## Ionisation energy and minimum direct gap of films with (100) faces

Listed below are the ionisation energy and minimum direct gap of 11 films with (100) faces. All values were obtained from calculations with PBEsol in SIESTA 5.4.2. The structures used here were obtained beforehand by relaxation with r2SCAN.

| crystal | crystal structure | film | ionisation energy (eV) | minimum direct gap (eV) |
|---|---|---|---|---|
| Mg4ZnO5(100) | C2/m | 4.3 Å | 4.095 | 0.56 |
| Al2Ga3Sb5(100) | Imm2 | 8.7 Å | 4.591 | 0.75 |
| LaBC(100) | I4mm | 9.9 Å | 2.111 | 0.80 |
| ZrSiGe2O8(100) | Cmmm | 9.3 Å | 6.893 | 0.97 |
| Cu2GeS3(100) | Imm2 | 3.7 Å | 5.088 | 1.06 |
| ZrSeO(100) | P4/nmm | 7.3 Å | 5.129 | 1.20 |
| Si2Ge3Sn(100) | Pmn2_1 | 4.0 Å, H-capped | 4.902 | 2.10 |
| Ca3H2I4(100) | I4/mmm | 13.4 Å | 5.826 | 2.41 |
| HfNbNO3(100) | P2_1 | 5.0 Å | 6.794 | 2.48 |
| Sc2O3(100) | C2/m | 11.3 Å | 6.462 | 3.68 |
| CaSO4(100) | Cmcm | 7.0 Å | 7.317 | 6.02 |

Of the crystals listed, CaSO4(100) has the largest minimum direct gap, at 6.02 eV, and Mg4ZnO5(100) the smallest, at 0.56 eV. Crystals with a higher ionisation energy mostly have a larger minimum direct gap as well. An exception is found in ZrSiGe2O8(100) and Si2Ge3Sn(100): ZrSiGe2O8(100) has the higher ionisation energy of the two (6.893 eV against 4.902 eV), yet its minimum direct gap is smaller than that of Si2Ge3Sn(100) (0.97 eV against 2.10 eV).